Data set: crystals that contain magnesium and their density and volume per atom

This exercise uses calculated data for 9 crystals that contain magnesium. The table gives density and volume per atom, obtained with MACE-MPA-0 in MACE 0.3.16. Note on the mass column: it comes from the formula alone, not from the calculations.

```
crystal            density (g/cm³)  mean atomic mass (u)  volume per atom (Å³)
Mg2In2HgPb (Pm)              7.468                 114.3                  25.4
MgAg2SiSe4 (I-4)             4.686                  73.0                  25.9
MgWPb2O6 (Fm-3m)             9.030                  71.9                  13.2
MgCu2SiSe3S (Cm)             4.295                  56.1                  21.7
Mg2Ag2CO (R3m)               5.665                  48.7                  14.3
MgMnRh4O8 (F-43m)            6.248                  44.2                  11.7
MgCuO2 (Pm)                  3.965                  30.0                  12.5
MgTi2GeO6 (R3)               4.220                  28.9                  11.4
MgC2 (rutile)                2.094                  16.1                  12.8
```

The largest volume per atom in the table belongs to MgAg2SiSe4, at 25.9 Å³. The smallest belongs to MgTi2GeO6, at 11.4 Å³. A tendency appears when we sort by the mean atomic mass. As the mean atomic mass becomes higher, the volume per atom mostly becomes larger. MgMnRh4O8 and MgC2 run against this tendency. Although MgMnRh4O8 has the higher mean atomic mass (44.2 u, compared with 16.1 u for MgC2), its volume per atom of 11.7 Å³ is smaller than the 12.8 Å³ of MgC2. Compare MgAg2SiSe4 and MgWPb2O6. Their mean atomic masses are nearly equal, 73.0 u and 71.9 u. Their volumes per atom differ clearly, 25.9 Å³ against 13.2 Å³. The mean volume per atom depends on the group. It is 12.6 Å³ for the 5 crystals that contain oxygen. It is 21.4 Å³ for those that do not.